## Calculated work function and net spin moment per atom for a set of films that contain cobalt

This screening covered 10 films that contain cobalt. Their work function and net spin moment per atom were computed with PBE in SIESTA 5.4.2 and are collected in the table. Before these calculations, all structures were relaxed with a different method, PBEsol.

| crystal | crystal structure | film | work function (eV) | net moment per atom (μB) |
|---|---|---|---|---|
| CoRh(11-20) | R-3m | 7.8 Å | 4.04 | 1.203 |
| Co3W(0001) | P6_3/mmc | 8.1 Å | 4.79 | 0.332 |
| CoNiCu(100) | I4mm | 3.7 Å | 4.16 | 0.815 |
| CoAg(110) | P4/nmm | 7.7 Å | 4.23 | 0.863 |
| MnFeCo(100) | Fmm2 | 5.5 Å | 3.46 | 2.198 |
| CoNiB(010) | Ima2 | 7.4 Å | 3.94 | 0.286 |
| Co2Ni2Pt(11-20) | R3m | 7.7 Å | 4.24 | 1.066 |
| AlCo(10-10) | R-3m | 6.2 Å | 4.06 | 0.346 |
| CoPt(11-20) | WC type | 5.4 Å | 4.63 | 1.181 |
| AlCoCu(110) | half-Heusler | 3.9 Å | 4.12 | 0.276 |

Of all the crystals in the table, Co3W(0001) has the largest work function (4.79 eV) and MnFeCo(100) has the smallest work function (3.46 eV). No clear relation between work function and net spin moment per atom shows up in this table. Compare CoRh(11-20) (work function 4.04 eV, net spin moment per atom 1.203 μB) with AlCo(10-10) (work function 4.06 eV, net spin moment per atom 0.346 μB). The work function nearly agrees, while the net spin moment per atom does not.